### Calculated volume per atom and net spin moment per atom of crystals of space group I4_1/amd

Calculated values of the volume per atom and net spin moment per atom are reported here for 15 crystals of space group I4_1/amd. All calculations were carried out in VASP at the PBE level.

| crystal | volume per atom (Å³) | net moment per atom (μB) |
|---|---|---|
| Na2CoPb2 | 25.32 | 0.00 |
| LiVO2 | 8.81 | 0.00 |
| NiIr2Sn2 | 17.56 | 0.00 |
| CrNi2Pb3 | 20.55 | 0.00 |
| Mn2AlO4 | 10.62 | 0.00 |
| LuNiCuAs | 15.99 | 0.00 |
| CeNO4 | 12.23 | 0.17 |
| Cu2GeO4 | 11.81 | 0.23 |
| ZrCoCuAs | 14.95 | 0.29 |
| LiCrF4 | 11.19 | 0.50 |
| TiMnCuP | 13.14 | 0.62 |
| LiMnF4 | 11.71 | 0.67 |
| GdVO4 | 14.08 | 1.17 |
| YFe8CoGe2 | 13.39 | 1.50 |
| CaFe9Si2 | 13.00 | 1.56 |

The volume per atom is nearly the same for TiMnCuP (13.14 Å³) and YFe8CoGe2 (13.39 Å³), but the net spin moment per atom differs clearly: 0.62 μB against 1.50 μB. Across these crystals, the volume per atom gives no clear indication of the net spin moment per atom. Averaged over the 3 crystals that contain nickel, the net spin moment per atom is 0.00 μB, while the remaining crystals average 0.56 μB.